Table of formation energy, net spin moment per atom and band gap for a set of crystals of space group P3m1 that contain sulfur

Using SIESTA with PBEsol, we computed the formation energy, net spin moment per atom and band gap for a set of 6 crystals of space group P3m1 that contain sulfur, listed in the table that follows. Mean atomic masses are included for reference. They come from the formulas, not from the calculations.

| crystal | formation energy (eV/atom) | mean atomic mass (u) | net moment per atom (μB) | band gap (eV) |
|---|---|---|---|---|
| ZnCoSO | -0.5601 | 43.09 | 0.743 | 0.0 |
| Mn4SeS3 | -0.3670 | 49.36 | 2.446 | 0.0 |
| Mn2SeS | -0.3030 | 55.23 | 2.456 | 0.0 |
| Mn6TeSe4S | -0.1463 | 67.10 | 2.466 | 0.0 |
| Mn2HgS3 | -0.3672 | 67.77 | 1.631 | 0.0 |
| Mn3HgTe2S2 | -0.1215 | 85.59 | 1.828 | 0.0 |

At the top of the range, the formation energy of Mn3HgTe2S2 is highest, at -0.1215 eV/atom. At the bottom sits ZnCoSO, with -0.5601 eV/atom. As a rule, though not without exceptions, a crystal with a higher formation energy in this table also has a larger net spin moment per atom. Not every crystal fits, though. Mn3HgTe2S2 has a formation energy of -0.1215 eV/atom against -0.3030 eV/atom for Mn2SeS, but its net spin moment per atom, at 1.828 μB, is smaller than the 2.456 μB of Mn2SeS. Band gaps calculated with PBEsol are usually smaller than measured ones.